# Calculated transverse speed of sound and elastic constant C33 of crystals that contain indium

Below are 13 crystals that contain indium with their transverse speed of sound and elastic constant C33, all computed with PBEsol using VASP.

```
crystal	structure	transverse speed of sound (km/s)	C33 (GPa)
Y2Sc4InN7	I4mm	4.830	307.7
Y3Sc2InN6	P-3m1	4.459	353.9
Zn2Al3InO8	R-3m	4.161	373.1
YGa2InO6	R3	3.259	226.9
Sc2InCuO4	P-6m2	3.183	350.2
GaIn3H12	R-3m	2.790	64.4
InBSbN	P3m1	2.672	224.6
Ga2In3As2P3	R3m	2.627	132.1
Ga2InAs3	P3m1	2.527	127.6
In2PN	P3m1	2.337	169.8
InAuO2	P6_3/mmc	1.877	340.6
LiInCd2Se4	I-42m	1.665	53.6
AgInTe2	P-4m2	1.504	56.2
```

Y2Sc4InN7 has the highest transverse speed of sound in the table (4.830 km/s), and AgInTe2 has the lowest transverse speed of sound (1.504 km/s). Crystals with a higher transverse speed of sound tend to have a higher elastic constant C33. Not every pair fits. Although the transverse speed of sound of GaIn3H12 is higher than that of InAuO2 (2.790 km/s, 1.877 km/s), its elastic constant C33, 64.4 GPa, is lower than the 340.6 GPa of InAuO2. If the table is split, the 3 crystals that contain yttrium come to a mean transverse speed of sound of 4.183 km/s, the rest to 2.534 km/s.